## Density, minimum optical phonon frequency and maximum zone-centre phonon frequency without LO shift for a set of crystals of two elements

The table below lists the density, minimum optical phonon frequency and maximum zone-centre phonon frequency without LO shift of 6 crystals of two elements, calculated with PET-OMAD-S in UPET 0.3.1.

| crystal | structure | density (g/cm³) | min. optical phonon at Γ (cm⁻¹) | max. phonon at Γ, no LO shift (cm⁻¹) |
|---|---|---|---|---|
| RhSn | NiAs type | 9.844 | 145 | 211 |
| TaSb2 | C2/m | 10.610 | 100 | 221 |
| NbCo3 | Cu3Au type | 9.689 | 201 | 255 |
| Cu3Rh | Cmmm | 10.155 | 89 | 274 |
| Li3Al2 | R-3m | 1.559 | 212 | 381 |
| Ti2O | CdI2 type | 5.207 | 179 | 514 |

In most cases, the crystal with the higher minimum optical phonon frequency has the lower density. Compare TaSb2 and Cu3Rh: TaSb2 has a higher minimum optical phonon frequency, 100 cm⁻¹ against 89 cm⁻¹, and still its density of 10.610 g/cm³ is higher than the 10.155 g/cm³ of Cu3Rh. The density ranges from 1.559 g/cm³ for Li3Al2 to 10.610 g/cm³ for TaSb2.